The table lists 8 crystals that contain tin with their mean nearest-neighbour distance and density, calculated with r2SCAN+rVV10 in the unnamed plane-wave code. Values of mean atomic mass follow directly from the chemical formula.

\begin{tabular}{lrrr}
\hline
crystal & mean nearest-neighbour distance (Å) & density (g/cm³) & mean atomic mass (u) \\
\hline
Sn4Se3S (Pmmm) & 2.9491 & 5.90 & 93.0 \\
VSnO4 (Cmmm) & 1.9377 & 5.96 & 38.9 \\
SnSe (rock salt) & 2.9925 & 6.12 & 98.8 \\
Hf2SnSe6 (P-3m1) & 2.6823 & 6.84 & 105.5 \\
Sn3Pb3Te5S (Pmmm) & 3.1227 & 7.19 & 137.3 \\
TiTa2SnO8 (I-42m) & 1.9383 & 8.00 & 54.7 \\
ZrSn2Pb3O9 (Pmm2) & 2.1290 & 8.73 & 72.9 \\
SnPb3O (Pm-3m) & 2.7156 & 9.95 & 151.3 \\
\hline
\end{tabular}

A larger mean nearest-neighbour distance tends to go with a higher mean atomic mass, though not in every case. Against the tendency, the mean atomic mass of Sn4Se3S is lower than that of Hf2SnSe6 (93.0 u against 105.5 u), although Sn4Se3S has the larger mean nearest-neighbour distance (2.9491 Å against 2.6823 Å). SnSe and SnPb3O likewise depart from the tendency. The mean nearest-neighbour distance of SnSe is larger (2.9925 Å against 2.7156 Å), but its mean atomic mass, at 98.8 u, is lower than the 151.3 u of SnPb3O.